# Crystals of space group Imma that contain molybdenum, lattice parameter c, density and volume per atom

Calculated lattice parameter c, density and volume per atom of 7 crystals of space group Imma that contain molybdenum are given below. Method: PET-OMAD-S. Program: UPET. Mean atomic mass: from the formula, not from the calculations.

\begin{tabular}{lrrrr}
\hline
crystal & c (Å) & density (g/cm³) & volume per atom (Å³) & mean atomic mass (u) \\
\hline
ZrWMo & 7.5593 & 11.42 & 17.976 & 124 \\
TiTaMo & 7.2650 & 10.93 & 16.453 & 108 \\
TiMoN & 7.9711 & 7.43 & 11.753 & 53 \\
TiVMo & 7.0610 & 6.97 & 15.455 & 65 \\
MoSe3 & 5.7269 & 6.31 & 21.895 & 83 \\
WMoO6 & 7.9453 & 5.59 & 13.947 & 47 \\
MoS3 & 5.3493 & 4.31 & 18.492 & 48 \\
\hline
\end{tabular}

- Volume per atom and lattice parameter c tend to move in opposite directions: where volume per atom is larger, lattice parameter c is mostly smaller.
- Compare ZrWMo and TiVMo: volume per atom 17.976 Å³ against 15.455 Å³, lattice parameter c 7.5593 Å against 7.0610 Å. Here the larger volume per atom comes with a lattice parameter c that is larger.
- Volume per atom ranges from 11.753 Å³ for TiMoN to 21.895 Å³ for MoSe3.